Lattice parameter a and density of crystals of space group R3m that contain carbon

Below are the lattice parameter a and density of 11 crystals of space group R3m that contain carbon. The calculations used rev-vdW-DF2 as implemented in Quantum ESPRESSO 7.5. The mean atomic mass was obtained from the formula and is not an output of the runs.

```
crystal      mean atomic mass (u)   a (Å)  density (g/cm³)
WC                             98  2.9516           15.561
Si7GeC6                        24  3.0705            3.366
SnGeSiC                        58  3.1045            5.443
SiGe6C3                        50  3.1171            5.190
Si3GePb2C4                     62  3.2158            6.659
Si3Sn2Pb2C3                    77  3.2477            7.012
Al4SnC2                        36  3.2606            3.783
ZrSiC2                         36  3.2615            4.234
SiSnC2                         43  3.3236            5.149
In4GeC2                        79  3.5746            6.349
SiSn2C                         69  3.6229            5.655
```

Of all entries, SiSn2C has the largest lattice parameter a (3.6229 Å) and WC the smallest lattice parameter a (2.9516 Å). The lattice parameter a does not follow the density in any clear way here.